Here 16 crystals of space group P1 that contain sulfur appear with their density and band gap, each computed with PBEsol using VASP 6.6.1.

\begin{tabular}{lrr}
\hline
crystal & density (g/cm³) & band gap (eV) \\
\hline
Li2SeC2SN2 & 1.70 & 4.07 \\
Li4SiGeS6 & 2.27 & 2.61 \\
Si3SnSe4S4 & 3.57 & 1.68 \\
AlGaIn2S6 & 3.63 & 1.45 \\
Ga3InS6 & 3.87 & 1.78 \\
GeSn3Se2S6 & 3.93 & 1.62 \\
Al3GaTe2Se2S2 & 3.95 & 1.77 \\
BeAg2SiS4 & 4.25 & 1.62 \\
Ba2SeS3 & 4.26 & 1.04 \\
MgHgSi2S5O & 4.38 & 0.74 \\
Mg3Zn2Cd5Se4S6 & 4.38 & 1.23 \\
MgZnCd2Te2S2 & 4.86 & 1.20 \\
Zn2Ag4Si2S5O3 & 4.95 & 0.93 \\
InCuSeS & 5.36 & 0.00 \\
Cd10Hg2Te10SeS & 6.13 & 0.26 \\
ZrCdAu6SeS5 & 8.29 & 0.47 \\
\hline
\end{tabular}

- Of all entries, ZrCdAu6SeS5 reaches the highest density (8.29 g/cm³), while Li2SeC2SN2 stays at the lowest (1.70 g/cm³).
- Crystals with a higher density mostly have a smaller band gap.
- Al3GaTe2Se2S2 and AlGaIn2S6 go against this tendency: Al3GaTe2Se2S2 has the higher density (3.95 g/cm³ against 3.63 g/cm³), yet its band gap is larger (1.77 eV against 1.45 eV).
- The 4 crystals that contain cadmium have a mean density of 5.92 g/cm³, the others one of 3.84 g/cm³.